The calculations cover 10 crystals of space group P3m1. They were run with PBE in FLEUR. The table collects the resulting Fermi velocity and density of states near the Fermi level. The geometries come from an earlier relaxation with PBEsol. The column for mean atomic mass comes from the chemical formula alone.

```
crystal,mean Fermi velocity (×10⁵ m/s),DOS within 0.2 eV of the Fermi level (states/eV per atom),mean atomic mass (u)
NbMoSiC,2.733,0.7,57.2
WMoSiB,3.606,0.7,79.7
MnCrAsP,2.992,0.8,53.2
GaCuTeO,4.371,0.5,69.2
HfWN,6.444,0.3,125.4
HfRuN,3.715,0.7,97.9
CuPtIrRu,4.131,1.0,138.0
TaWN2,2.566,0.8,98.2
WMoSiGe,4.184,0.4,95.1
RuMoSiC,2.253,1.0,59.3
```

Look at the Fermi velocity and the density of states near the Fermi level side by side. Where the Fermi velocity is higher, the density of states near the Fermi level is mostly lower. Compare CuPtIrRu with NbMoSiC. The Fermi velocity of CuPtIrRu is higher, 4.131 ×10⁵ m/s against 2.733 ×10⁵ m/s. But the density of states near the Fermi level of CuPtIrRu is higher, 1.0 states/eV per atom against 0.7 states/eV per atom.